Crystals that contain yttrium: calculated band gaps

The band gaps in this table belong to 8 crystals that contain yttrium and result from calculations with r2SCAN in VASP 6.6.1. The crystal structures were relaxed with PBE before these calculations. The column with the mean atomic mass follows from the formula and does not depend on the calculations.

```
crystal            band gap (eV)  mean atomic mass (u)
YMg (CsCl type)             0.00                    57
PrY (R-3m)                  0.00                   115
Y2GaSn2Bi (Amm2)            0.00                   116
CsYHf2O6 (P4/mmm)           3.44                    67
YScTa2O8 (C2)               4.26                    52
YInSeO (Pmm2)               0.28                    75
Y3Al3Sb2N8 (Pm)             0.69                    44
YIrC2 (Amm2)                0.00                    76
```

If you average the band gap over the 3 crystals that contain oxygen, you get 2.66 eV. For the remaining crystals you get 0.14 eV. The mean atomic mass and the band gap mostly move in opposite directions: where the mean atomic mass is higher, the band gap is usually smaller. The tendency breaks for YInSeO and YMg. With 75 u against 57 u, the mean atomic mass of YInSeO is higher, yet its band gap (0.28 eV) is larger than that of YMg (0.00 eV).